## Crystals that contain tin, calculated Debye temperature and elastic constant C44

Listed are 15 crystals that contain tin with their Debye temperature and elastic constant C44, as calculated with PET-OMat-S in UPET.

\begin{tabular}{lrrr}
\hline
crystal & structure & elastic Debye temperature (K) & C44 (GPa) \\
\hline
AuSnSb & P2\_13 & 146.9 & 14.45 \\
Mn4Co2SiSn & P-4m2 & 465.2 & 125.43 \\
CuPdSn2 & P-3m1 & 196.3 & 43.69 \\
Zr3Sn3N8 & R3 & 323.8 & 30.60 \\
Si6SnC & R3m & 491.0 & 47.18 \\
Ti2SnPbO6 & Fm-3m & 505.1 & 89.62 \\
Mn2CrSn & Heusler & 314.9 & 58.14 \\
Ca2SnPCl3 & P4/mmm & 277.0 & 10.59 \\
La5Sn3 & P6\_3/mcm & 192.1 & 23.39 \\
SiSnC2 & P3m1 & 648.5 & 99.79 \\
TiSnPbC & P3m1 & 233.9 & 21.68 \\
Ti3Nb3SnSb & R3 & 278.2 & 45.00 \\
Zn2Ru4GeSn & P4/mmm & 361.1 & 76.75 \\
Ti2SnB & P6\_3/mmc & 475.0 & 81.72 \\
TaSi5SnC5 & P3 & 595.8 & 91.61 \\
\hline
\end{tabular}

In most cases, the Debye temperature increases as the elastic constant C44 does. Mn4Co2SiSn departs from this. Its elastic constant C44 is higher than that of Ti2SnPbO6 (125.43 GPa against 89.62 GPa), yet its Debye temperature is lower (465.2 K against 505.1 K).